The table collects r2SCAN+D3(BJ) results from VASP for the volume per atom, density and band gap of 11 crystals that contain lithium. The mean atomic mass is fixed by the formula and needs no calculation.

| crystal | structure | mean atomic mass (u) | volume per atom (Å³) | density (g/cm³) | band gap (eV) |
|---|---|---|---|---|---|
| LiGeBS4 | I-4 | 31.23 | 18.7 | 2.8 | 3.0 |
| LiCl | I4/mmm | 21.20 | 19.3 | 1.8 | 6.5 |
| LiCl | CsCl type | 21.20 | 16.8 | 2.1 | 5.6 |
| Li2O | Pn-3m | 9.96 | 11.7 | 1.4 | 3.3 |
| LiGeBO4 | I-4 | 22.05 | 10.0 | 3.7 | 5.3 |
| LiF | I4/mmm | 12.97 | 9.6 | 2.3 | 8.2 |
| Li2O3 | Pn-3m | 12.38 | 8.5 | 2.4 | 0.0 |
| Li2S | P6_3/mmc | 15.31 | 13.6 | 1.9 | 4.3 |
| LiZnP | half-Heusler | 34.43 | 15.1 | 3.8 | 1.5 |
| LiAgCl2 | P4/mmm | 46.43 | 19.4 | 4.0 | 1.9 |
| LiBr | wurtzite | 43.42 | 24.3 | 3.0 | 5.7 |

With 4.0 g/cm³, LiAgCl2 tops the table in density, and Li2O comes last with 1.4 g/cm³. In most cases, the crystal with the higher mean atomic mass also has the higher density. The tendency does not hold for LiCl (I4/mmm) and Li2O3. With a mean atomic mass of 21.20 u, LiCl (I4/mmm) exceeds Li2O3 (12.38 u) in this respect, but its density of 1.8 g/cm³ is lower than that of Li2O3, which is 2.4 g/cm³. Li2O3 has the lighter atoms, yet LiCl (I4/mmm) has the lower density. This follows from the volumes per atom, 19.3 Å³ for LiCl (I4/mmm) and 8.5 Å³ for Li2O3: dividing mass by volume per atom gives the lower density for LiCl (I4/mmm).